Calculated values of mean nearest-neighbour distance, surface energy and density of states near the Fermi level across films that contain nitrogen

This data set lists the mean nearest-neighbour distance, surface energy and density of states near the Fermi level of 6 films that contain nitrogen, all calculated with rev-vdW-DF2 in CP2K 2026.2.

| crystal | crystal structure | film | mean nearest-neighbour distance (Å) | surface energy (J/m²) | DOS within 0.2 eV of the Fermi level (states/eV per atom) |
|---|---|---|---|---|---|
| MoN(11-20) | WC type | 5.7 Å | 2.100 | 2.3 | 0.503 |
| HfTiN2(110) | P4/mmm | 4.4 Å | 2.115 | 1.8 | 0.557 |
| ZrHfN2(001) | I4_1/amd | 6.8 Å | 2.207 | 1.9 | 0.403 |
| Zr2HfN3(001) | I4/mmm | 20.6 Å | 2.244 | 1.9 | 0.340 |
| ZrN(001) | rock salt | 11.4 Å | 2.252 | 1.8 | 0.352 |
| Ba2N(10-11) | R-3m | 10.1 Å | 2.685 | 0.4 | 0.437 |

As a rule, though not without exceptions, the crystals whose surface energy is higher are those whose mean nearest-neighbour distance is smaller. Set against HfTiN2(110), Zr2HfN3(001) breaks the pattern: with 1.9 J/m² its surface energy is higher than the 1.8 J/m² of HfTiN2(110), but with 2.244 Å its mean nearest-neighbour distance is larger than the 2.115 Å of HfTiN2(110). The mean nearest-neighbour distance is largest for Ba2N(10-11), with 2.685 Å, and smallest for MoN(11-20), with 2.100 Å.